# Density, formation energy and volume per atom of selected crystals of space group I4mm

The table lists the density, formation energy and volume per atom of 7 crystals of space group I4mm, calculated with PBEsol in VASP.

```json
[
  {"crystal": "HfSnPb3O7", "density (g/cm³)": 9.7, "formation energy (eV/atom)": -1.8755, "volume per atom (Å³)": 14.712},
  {"crystal": "Ni2Pt2Si3Ge", "density (g/cm³)": 10.4, "formation energy (eV/atom)": -0.4992, "volume per atom (Å³)": 13.292},
  {"crystal": "Ba4Pd8Sb4P3N", "density (g/cm³)": 7.5, "formation energy (eV/atom)": -0.5986, "volume per atom (Å³)": 22.071},
  {"crystal": "Sn3TeSeS", "density (g/cm³)": 6.0, "formation energy (eV/atom)": -0.3547, "volume per atom (Å³)": 27.383},
  {"crystal": "SrPtGe3", "density (g/cm³)": 8.2, "formation energy (eV/atom)": -0.6727, "volume per atom (Å³)": 20.252},
  {"crystal": "Al4CoNiPt2", "density (g/cm³)": 9.8, "formation energy (eV/atom)": -0.8015, "volume per atom (Å³)": 13.055},
  {"crystal": "AlCuRu", "density (g/cm³)": 8.3, "formation energy (eV/atom)": -0.1611, "volume per atom (Å³)": 12.848}
]
```

The volume per atom ranges from 12.848 Å³ for AlCuRu to 27.383 Å³ for Sn3TeSeS. Crystals with a higher density mostly have a smaller volume per atom. Ni2Pt2Si3Ge and AlCuRu go against this: Ni2Pt2Si3Ge has the higher density (10.4 g/cm³ against 8.3 g/cm³), yet its volume per atom is larger (13.292 Å³ against 12.848 Å³). The larger volume per atom of Ni2Pt2Si3Ge would by itself lower its density, but its atoms average 83.1 u against 63.9 u for AlCuRu, and this makes Ni2Pt2Si3Ge the denser crystal. With almost equal densities, 8.2 g/cm³ for SrPtGe3 and 8.3 g/cm³ for AlCuRu, the two still differ clearly in volume per atom (20.252 Å³, 12.848 Å³).